The following table holds calculated formation energy, Young's modulus, volume per atom and bulk modulus for 11 crystals of space group Cmc2_1. SevenNet was used with SevenNet-l3i5 for all of them.

| crystal | formation energy (eV/atom) | Young's modulus (GPa) | volume per atom (Å³) | bulk modulus (GPa) |
|---|---|---|---|---|
| Al3As2P | -0.55 | 89 | 22.5 | 73.61 |
| MoP2 | -0.57 | 165 | 14.9 | 167.19 |
| BaSrZnP2 | -0.96 | 51 | 27.4 | 44.86 |
| Ga2InSb3 | -0.13 | 41 | 31.9 | 32.85 |
| Si5Sn | 0.24 | 71 | 24.2 | 61.81 |
| MgZnCdS2O | -1.16 | 53 | 19.1 | 64.14 |
| Li4SnS3O | -1.21 | 47 | 17.7 | 38.35 |
| BaSrCdP2 | -0.93 | 53 | 29.1 | 40.53 |
| YTaO4 | -3.18 | 159 | 13.6 | 105.38 |
| MgZnCdS3 | -0.94 | 53 | 23.1 | 57.24 |
| BaSrHgP2 | -0.87 | 50 | 29.1 | 38.65 |

As a rule, a larger volume per atom goes with a lower bulk modulus in this table. The tendency does not hold for Si5Sn and Li4SnS3O. The volume per atom of Si5Sn is 24.2 Å³, that of Li4SnS3O is 17.7 Å³. The bulk modulus of Si5Sn is 61.81 GPa, that of Li4SnS3O is 38.35 GPa, so it is higher for Si5Sn.

Group the crystals by whether they contain oxygen. There are 3 that do, with a mean volume per atom of 16.8 Å³. The others have a mean volume per atom of 25.3 Å³. The volume per atom ranges from 13.6 Å³ for YTaO4 to 31.9 Å³ for Ga2InSb3.